Each row of the table is one of 8 point defects in crystals that contain zinc. The columns give the defect formation energy and gap between filled and empty levels. These are results of PBE+D3(BJ) calculations in CP2K 2026.2.

| crystal | crystal structure | defect | defect formation energy (eV) | gap between filled and empty levels (eV) |
|---|---|---|---|---|
| Zn3Se2S | P6_3mc | S-on-Se antisite (site 1 of 2), cell of 36 atoms | -0.5 | 1.4 |
| ZnCd3S4 | Cm | Cd-on-Zn antisite, cell of 32 atoms | 0.3 | 1.2 |
| ZnCd2HgTe4 | I-4 | Hg-on-Cd antisite (site 1 of 2), cell of 40 atoms | 0.6 | 0.3 |
| ZnCdP2S6 | C2 | S interstitial, cell of 31 atoms | 1.6 | 1.6 |
| ZnCdSe2 | R3m | Se vacancy (next to 3 Cd and 1 Zn), +2% biaxial strain in the (0001) plane, cell of 27 atoms | 2.2 | 1.4 |
| MgZn2O3 | P-3m1 | Zn vacancy, +3% biaxial strain in the (0001) plane, cell of 23 atoms | 4.8 | 0.0 |
| Mg2ZnCdO4 | P4/mmm | Mg vacancy, cell of 31 atoms | 5.9 | 0.0 |
| ZnI2O6 | P3 | I vacancy (site 2 of 2), cell of 26 atoms | 7.0 | 0.0 |

Averaged over the 3 crystals that contain oxygen, the gap between filled and empty levels is 0.0 eV. Averaged over the others, it is 1.2 eV. The gap between filled and empty levels and the defect formation energy tend to move in opposite directions. There may be exceptions. An exception is the S interstitial in ZnCdP2S6. Its gap between filled and empty levels of 1.6 eV is larger than the 1.2 eV of the Cd-on-Zn antisite in ZnCd3S4. Its defect formation energy of 1.6 eV is higher than the 0.3 eV of the Cd-on-Zn antisite in ZnCd3S4. The Se vacancy in ZnCdSe2 and the Hg-on-Cd antisite in ZnCd2HgTe4 also depart from the tendency: the Se vacancy in ZnCdSe2 has the larger gap between filled and empty levels (1.4 eV against 0.3 eV), yet its defect formation energy is higher (2.2 eV against 0.6 eV).

Defects are treated as neutral. The reference for exchanged atoms is the pure elements.